The table below lists the Fermi velocity and volume per atom of 11 crystals of three elements, as calculated with PBEsol in VASP. The mean atomic mass is not a result of the calculations but follows directly from the chemical formula.

| crystal | structure | mean atomic mass (u) | mean Fermi velocity (×10⁵ m/s) | volume per atom (Å³) |
|---|---|---|---|---|
| Mn2GaRh | P4/mmm | 70.6 | 2.985 | 13.5 |
| TiZnNi2 | Heusler | 57.7 | 3.505 | 12.1 |
| NiPtMo2 | Pmmm | 111.4 | 3.564 | 13.9 |
| MgZnNi2 | Heusler | 51.8 | 4.553 | 12.4 |
| Al2CuRh | P4mm | 55.1 | 4.845 | 13.5 |
| CdPbBi2 | P-4m2 | 184.4 | 6.235 | 29.2 |
| HfWN2 | P4/mmm | 97.6 | 6.237 | 10.6 |
| Ni2AuSn | Heusler | 108.3 | 6.739 | 14.2 |
| GaBiN2 | P4/mmm | 76.7 | 7.660 | 13.6 |
| YbInAu2 | Heusler | 170.5 | 9.878 | 19.9 |
| Mg2AgAu | P4/mmm | 88.4 | 12.168 | 17.4 |

As a rule, those crystals whose volume per atom is larger also have a mean atomic mass that is higher. An exception is Al2CuRh compared with HfWN2. Its volume per atom is larger: 13.5 Å³ versus 10.6 Å³. Its mean atomic mass is lower: 55.1 u versus 97.6 u. The volume per atom ranges from 10.6 Å³ for HfWN2 to 29.2 Å³ for CdPbBi2.